## Computed minimum direct gap and ionisation energy for films with (010) faces

We tabulate the minimum direct gap and ionisation energy for 8 films with (010) faces. Every entry was calculated. The method is AM05, and the program is SIESTA. Before these calculations, the structures had been relaxed with PBE.

| crystal | crystal structure | film | minimum direct gap (eV) | ionisation energy (eV) |
|---|---|---|---|---|
| HfO2(010) | P2_1/c | 5.2 Å | 2.374 | 3.673 |
| Li2PdO2(010) | Immm | 7.6 Å | 1.083 | 4.073 |
| Ba2LaNbO6(010) | C2/m | 12.3 Å | 3.026 | 4.690 |
| GaInAsP(010) | Pmc2_1 | 7.2 Å | 1.338 | 4.819 |
| AlGa4As5(010) | Cm | 8.2 Å | 1.382 | 4.939 |
| Al2GaAs2P(010) | Imm2 | 12.0 Å | 1.682 | 5.145 |
| NaAlO2(010) | Pna2_1 | 10.6 Å | 3.132 | 5.519 |
| Ga2S3(010) | Cc | 13.1 Å | 1.771 | 5.857 |

- The largest minimum direct gap belongs to NaAlO2(010), with 3.132 eV. The smallest belongs to Li2PdO2(010), with 1.083 eV.
- Knowing the ionisation energy does not help to predict the minimum direct gap for these crystals.
- Consider the 4 crystals that contain oxygen. On average their minimum direct gap is 2.404 eV. The other crystals average 1.543 eV.